Results for crystals of three elements, maximum atomic spin moment, shear modulus, transverse speed of sound and volume per atom

Here are maximum atomic spin moment, shear modulus, transverse speed of sound and volume per atom for 6 crystals of three elements. Every value was calculated with PBEsol, using the unnamed code.

```
crystal,structure,max. spin moment of an atom (μB),shear modulus (GPa),transverse speed of sound (km/s),volume per atom (Å³)
KGdTe2,R-3m,6.93,17,1.791,34.9
KDyTe2,R-3m,4.75,16,1.683,34.4
Ce2CuO4,I4/mmm,0.57,66,2.972,12.9
Hf3VN4,Pm-3m,1.39,166,3.689,10.9
Ti3CrN4,Pm-3m,1.91,184,5.660,9.1
TiCr3N4,Pm-3m,2.02,158,5.051,8.7
```

There is a tendency for shear modulus and transverse speed of sound to rise together: where the shear modulus is higher, the transverse speed of sound is usually higher too. An exception shows up with Hf3VN4, whose shear modulus of 166 GPa is higher than that of TiCr3N4 (158 GPa). Its transverse speed of sound, 3.689 km/s, is nonetheless lower than the 5.051 km/s of TiCr3N4. Averaged over the 3 crystals that contain nitrogen, the transverse speed of sound is 4.800 km/s, compared with 2.149 km/s for the rest. The highest transverse speed of sound in the table belongs to Ti3CrN4 at 5.660 km/s, and the lowest to KDyTe2 at 1.683 km/s.